The values below are band gap, density and effective electron mass of 12 crystals of space group C2/m, computed with r2SCAN+D4 as implemented in the unnamed plane-wave code.

```
crystal	band gap (eV)	density (g/cm³)	electron mass (mₑ)
NaAl3Ag2O6	1.963	5.705	0.37
Al2Ga2SiO8	4.512	4.463	0.36
AlCl3	5.861	2.474	1.01
Bi8TeSe3O8	0.634	9.544	0.18
Na2Al3AgO6	2.858	4.691	0.41
SrCaO4	3.555	3.949	1.39
Ba2Cu2O3	2.192	5.108	0.93
MgCdI4	2.746	4.974	0.52
Bi8Te3SeO8	0.319	9.539	0.16
MgZn4O5	2.138	6.360	0.25
InS	1.607	5.099	0.35
Zn2AlGa2InO8	2.966	6.047	0.27
```

Most crystals with a higher density show a smaller effective electron mass, although the pattern is not strict. Compare Ba2Cu2O3 and Al2Ga2SiO8: the density is 5.108 g/cm³ for Ba2Cu2O3 and 4.463 g/cm³ for Al2Ga2SiO8, yet the effective electron mass of Ba2Cu2O3, 0.93 mₑ, is larger than that of Al2Ga2SiO8, 0.36 mₑ.